Computed values of distance to the site's neighbours and substitution energy for lanthanum-doped crystals

Every value in the table below is a calculated one: VASP was used with PBEsol to obtain the distance to the site's neighbours and substitution energy of 15 lanthanum-doped crystals.

| crystal | crystal structure | defect | mean distance to neighbours (Å) | substitution energy (eV) |
|---|---|---|---|---|
| Ti3AlC | Pm-3m | La-doped, cell of 40 atoms | 2.33 | 3.443 |
| HfSiC2 | P3m1 | La-doped, cell of 48 atoms | 2.33 | 2.816 |
| Hf3TiO8 | I-42m | La-doped, cell of 24 atoms | 2.35 | 3.117 |
| YAuO2 | P6_3/mmc | La-doped, cell of 32 atoms | 2.38 | 0.527 |
| YAlO3 | Imma | La-doped, cell of 40 atoms | 2.42 | 0.201 |
| GdBi2IO4 | P4/mmm | La-doped, cell of 32 atoms | 2.48 | 0.104 |
| Y2PN | R-3m | La-doped, cell of 28 atoms | 2.71 | 0.752 |
| CeMo2Si2C | Cmmm | La-doped, +1% biaxial strain in the (110) plane, cell of 24 atoms | 2.72 | 0.005 |
| Y4As2S3 | P-6m2 | La-doped, cell of 27 atoms | 2.74 | 0.007 |
| BaTiO3 | Amm2 | La-doped, cell of 30 atoms | 2.74 | -1.359 |
| YTaBe2Si2 | P-3m1 | La-doped, cell of 24 atoms | 3.01 | 0.659 |
| BaSi2 | P4_332 | La-doped, cell of 24 atoms | 3.26 | 0.002 |
| SrPd5 | P6/mmm | La-doped, cell of 36 atoms | 3.31 | -1.338 |
| Y2Mg | R32 | La-doped, cell of 24 atoms | 3.44 | 0.006 |
| BaAu5 | P6/mmm | La-doped, cell of 36 atoms | 3.49 | -0.008 |

La-doped Ti3AlC stands out with the highest substitution energy in the table (3.443 eV), while the lowest substitution energy belongs to La-doped BaTiO3 (-1.359 eV). If you sort the table by distance to the site's neighbours, you will find that a larger distance to the site's neighbours generally means a lower substitution energy. One exception is worth pointing out: La-doped Y2Mg has a larger distance to the site's neighbours than La-doped BaTiO3 (3.44 Å against 2.74 Å), but its substitution energy is higher, 0.006 eV compared with -1.359 eV. La-doped Hf3TiO8 and La-doped YAuO2 have nearly the same distance to the site's neighbours, 2.35 Å and 2.38 Å, but clearly different values of substitution energy: 3.117 eV and 0.527 eV.